The table below lists the basal-plane phonon-limited hole mobility at 300 K and formation energy of 16 crystals that contain selenium, as calculated with PBEsol in Quantum ESPRESSO 7.5. Mobilities combine HSE06 bands (VASP) with GGA electron–phonon couplings (Quantum ESPRESSO).

| crystal | structure | basal-plane phonon-limited hole mobility at 300 K (cm²/(V s)) | formation energy (eV/atom) |
|---|---|---|---|
| YHSe | P-6m2 | 561.9 | -1.53 |
| Zn2TeSe | P-4m2 | 183.0 | -0.50 |
| MgPbSe2 | R-3m | 125.9 | -0.86 |
| Zn2SeS | P3m1 | 100.8 | -0.73 |
| YInSeS | R3m | 94.1 | -1.35 |
| ZnSe | wurtzite | 83.0 | -0.66 |
| Zn2SeS | P-4m2 | 77.8 | -0.74 |
| Cd2SeS | P-4m2 | 46.6 | -0.59 |
| CdSe | wurtzite | 45.1 | -0.56 |
| MgCdSe2 | P3m1 | 43.2 | -0.88 |
| Cd2SeS | P-6m2 | 34.3 | -0.46 |
| MgZnSeS | P3m1 | 30.7 | -0.97 |
| MgSe | NiAs type | 26.6 | -1.25 |
| MgCdSe2 | R-3m | 24.5 | -0.84 |
| MgZnSe2 | R-3m | 16.7 | -0.81 |
| MgSe | wurtzite | 11.8 | -1.22 |

YHSe stands at the upper end of the range, with a basal-plane phonon-limited hole mobility at 300 K of 561.9 cm²/(V s), and MgSe (wurtzite) at the lower end, with 11.8 cm²/(V s). The basal-plane phonon-limited hole mobility at 300 K and the formation energy show no discernible correlation here.